Calculated net spin moment per atom and band gap for crystals that contain oxygen

For this report, 9 crystals that contain oxygen were studied. Their net spin moment per atom and band gap, as calculated with PBE0 in the unnamed plane-wave code, are shown in the table. For the relaxation of the crystal structures, PBE was used, a different method from the one behind these values. Unlike the other columns, the mean atomic mass was not calculated in the runs but simply worked out from the formula.

| crystal | structure | net moment per atom (μB) | band gap (eV) | mean atomic mass (u) |
|---|---|---|---|---|
| FeHO2 | Pnma | 0.00 | 4.18 | 22.21 |
| ZnFeC2O6 | R-3 | 0.40 | 0.00 | 24.12 |
| Li2CuWMoO8 | P1 | 0.08 | 4.09 | 37.32 |
| YCrO3 | Pnma | 0.60 | 4.84 | 37.78 |
| Sr2NiMoO6 | I4/m | 0.20 | 3.80 | 42.59 |
| MnRh2O4 | spinel | 0.00 | 3.47 | 46.39 |
| LaCrO3 | Pnma | 0.60 | 4.39 | 47.78 |
| LuCrO3 | Pnma | 0.60 | 4.88 | 54.99 |
| Gd2O3 | Ia-3 | 2.80 | 5.67 | 72.50 |

When the crystals are compared, those with a larger net spin moment per atom usually also show a larger band gap, though there may be exceptions. An exception is ZnFeC2O6: its net spin moment per atom is larger than that of FeHO2 (0.40 μB against 0.00 μB), yet its band gap is smaller (0.00 eV against 4.18 eV). Looking at the band gap, the two ends of the range are Gd2O3 with 5.67 eV and ZnFeC2O6 with 0.00 eV.